Volume per atom and density of crystals that contain platinum from calculation

For 15 crystals that contain platinum, the volume per atom and density given below were calculated with CHGNet 0.3.0 using the chgnet package. The mean atomic mass needs no calculation beyond the formula itself.

```
crystal               volume per atom (Å³)  density (g/cm³)  mean atomic mass (u)
PtIr (C2/m)                         15.147             21.2                 193.7
Pt2Mo (Immm)                        15.518             17.3                 162.0
PdPt3 (Cmmm)                        15.616             18.4                 172.9
Ni3Pt (Cu3Au type)                  12.122             12.7                  92.8
CoNiPt (Imm2)                       12.601             13.7                 104.2
Be12Pt (I4/mmm)                      8.427              4.6                  23.3
YPtSb (half-Heusler)                24.195              9.3                 135.2
Al2NiPt (P4/mmm)                    13.388              9.5                  76.9
Al3NiPt (P3m1)                      15.123              7.4                  66.9
Co3Ni3PtW (P-4m2)                   11.920             12.7                  91.5
GdInPt4 (F-43m)                     18.833             15.5                 175.4
PtIrSiGe (Pmn2_1)                   15.711             12.9                 122.0
TaPt3 (Pmmn)                        15.991             19.9                 191.5
CuPt (P3m1)                         14.007             15.3                 129.3
ScPt3 (Cu3Au type)                  16.256             16.1                 157.5
```

YPtSb has the largest volume per atom in the table, 24.195 Å³, and Be12Pt the smallest, 8.427 Å³. Crystals with a higher mean atomic mass mostly have a larger volume per atom as well. PtIr and YPtSb go against this tendency: PtIr has the higher mean atomic mass (193.7 u against 135.2 u), yet its volume per atom, 15.147 Å³, is smaller than that of YPtSb, 24.195 Å³.